Using the unnamed code with r2SCAN+D3(BJ), effective electron mass, mean nearest-neighbour distance, minimum direct gap and formation energy were calculated for 14 crystals of space group R-3m. The table gives the results.

```
crystal     electron mass (mₑ)  mean nearest-neighbour distance (Å)  minimum direct gap (eV)  formation energy (eV/atom)
MgSc2Se4                  1.85                                 2.54                    2.211                      −1.586
La2SeCl2F2                0.94                                 2.69                    3.054                      −3.384
ScInN2                    0.73                                 2.26                    3.111                      −1.108
CuScO2                    0.68                                 1.89                    2.458                      −2.607
LiScO2                    0.60                                 1.85                    4.465                      −3.112
ScAgO2                    0.60                                 2.08                    3.237                      −2.524
Al4GaN5                   0.44                                 2.02                    5.006                      −1.268
CdCl2                     0.38                                 2.64                    4.376                      −1.415
Sc4GaN5                   0.34                                 2.21                    1.719                      −1.857
Mg3Zn2O5                  0.33                                 2.10                    3.751                      −2.450
Bi2TeS2                   0.19                                 2.84                    1.489                      −0.354
MgGa2Se4                  0.14                                 2.41                    0.826                      −0.924
As2Te2S                   0.11                                 2.75                    0.811                      −0.056
GaIn4N5                   0.11                                 2.27                    0.817                      −0.008
```

In general, the effective electron mass falls as the formation energy rises, with a few departures. Not every pair fits. ScInN2 has −1.108 eV/atom for the formation energy and Mg3Zn2O5 has −2.450 eV/atom, but the effective electron mass of ScInN2 (0.73 mₑ) is larger than that of Mg3Zn2O5 (0.33 mₑ).